This table reports calculated maximum atomic spin moments for 18 crystals that contain cobalt. The calculations were made with PBEsol in SIESTA. I took the structures from an earlier relaxation with PBE. Unlike the other columns, the mean atomic mass was not calculated but derived from the formula of each crystal.

```
crystal       structure  mean atomic mass (u)  max. spin moment of an atom (μB)
CoSe2              Pa-3                 72.29                              0.50
K2CoAgF6          Fm-3m                 35.90                              2.75
MnCo3              C2/m                 57.93                              1.75
Nb3Co3Ni5            Cm                 68.09                              0.00
FeCo2Si         Heusler                 50.45                              2.75
Co3RuSi3Ge           R3                 54.34                              0.29
Fe2CoNi            Pmmm                 57.33                              2.60
Co2AgPd           P-6m2                 83.04                              1.92
Fe2CoNiB2          Fmm2                 41.82                              1.86
Ti4Ga2FeCo5        Amm2                 56.79                              1.85
Fe7Co5NiPt         Amm2                 67.10                              2.91
Mn3Fe9Co4          Pmmm                 56.45                              2.49
AlGaFe4Co6       I4/mmm                 56.14                              2.85
Co3Ni2CuRh2        Fmm2                 70.44                              1.83
Co3Cu2             P3m1                 60.78                              1.61
CoSi               Pnma                 43.51                              0.22
Nb3Co8             C2/m                 68.20                              0.88
Fe3Co4Ni2Sn3      P-3m1                 73.07                              2.90
```

The maximum atomic spin moment does not follow the mean atomic mass in any evident way here. The mean atomic mass does not separate Nb3Co3Ni5 and Fe7Co5NiPt (68.09 u against 67.10 u), but the maximum atomic spin moment does, at 0.00 μB and 2.91 μB. The mean maximum atomic spin moment is 2.53 μB for the 8 crystals that contain iron and 1.18 μB for the others. At 2.91 μB, the maximum atomic spin moment of Fe7Co5NiPt is the largest in the set. The smallest maximum atomic spin moment belongs to Nb3Co3Ni5, with 0.00 μB.